A table of mean nearest-neighbour distance, electron mean free path at 300 K and basal-plane phonon-limited resistivity at 300 K for crystals of space group P4/mmm

Here we look at 7 crystals of space group P4/mmm. For each one, PBEsol calculations in the unnamed code gave the mean nearest-neighbour distance, electron mean free path at 300 K and basal-plane phonon-limited resistivity at 300 K shown in the table.

| crystal | mean nearest-neighbour distance (Å) | electron mean free path at 300 K (nm) | basal-plane phonon-limited resistivity at 300 K (μΩ cm) |
|---|---|---|---|
| AlNi | 2.4788 | 18.11 | 6 |
| MgPt2W | 2.7553 | 9.42 | 12 |
| Ti2CN | 2.1229 | 7.27 | 15 |
| CuPt3 | 2.6560 | 6.14 | 10 |
| Ta3W | 2.8082 | 5.75 | 10 |
| Ta2CuW | 2.7268 | 4.06 | 30 |
| La2Y2O | 2.6453 | 1.72 | 67 |

There is a clear tendency in the table. Crystals whose basal-plane phonon-limited resistivity at 300 K is higher usually have an electron mean free path at 300 K that is shorter. Not every pair follows this. For Ti2CN and Ta3W the basal-plane phonon-limited resistivity at 300 K is 15 μΩ cm and 10 μΩ cm, and the electron mean free path at 300 K is 7.27 nm and 5.75 nm, so Ti2CN has the higher basal-plane phonon-limited resistivity at 300 K but the longer electron mean free path at 300 K. Start with the extremes: the electron mean free path at 300 K is longest for AlNi, at 18.11 nm, and shortest for La2Y2O, at 1.72 nm.